The following table contains calculated minimum direct gaps for 10 crystals of space group P4/mmm that contain oxygen. The calculations used PBE0 as implemented in the unnamed code. Structural relaxation preceded these calculations and was performed with PBEsol. The mean atomic mass is determined by the formula and requires no calculation.

```
crystal    mean atomic mass (u)  minimum direct gap (eV)
ZrTiPb2O6                    65                     4.02
KLaSn2O6                     51                     4.44
Ba2ZrTiO6                    51                     4.63
Sr2HfTiO6                    50                     4.90
Sc2ZrPbO6                    48                     2.71
BaSc2ZrO6                    41                     3.39
Sr2ZrTiO6                    41                     4.78
SrSc2ZrO6                    36                     3.46
CaSc2ZrO6                    32                     3.50
Ca2ZrTiO6                    32                     4.84
```

The values show no systematic dependence of the minimum direct gap on the mean atomic mass. Of the crystals listed, Sr2HfTiO6 has the largest minimum direct gap (4.90 eV) and Sc2ZrPbO6 the smallest (2.71 eV).